This entry collects transverse speed of sound and elastic constant C11 of 7 crystals of space group I4_1md, each obtained with MACE-MPA-0 in MACE.

| crystal | transverse speed of sound (km/s) | C11 (GPa) |
|---|---|---|
| LaMgSi | 2.789 | 95 |
| IrSnO4 | 2.917 | 340 |
| TaS | 3.172 | 480 |
| NbS | 3.624 | 423 |
| NbP | 4.058 | 365 |
| W2Si3Ge | 4.146 | 558 |
| NbN | 4.477 | 646 |

A higher elastic constant C11 generally goes with a higher transverse speed of sound across these crystals. Compare TaS with NbP: the elastic constant C11 is 480 GPa against 365 GPa, while the transverse speed of sound is 3.172 km/s against 4.058 km/s, so the transverse speed of sound of TaS is lower despite its higher elastic constant C11. The transverse speed of sound of NbN, 4.477 km/s, is the highest transverse speed of sound listed, while that of LaMgSi, 2.789 km/s, is the lowest transverse speed of sound.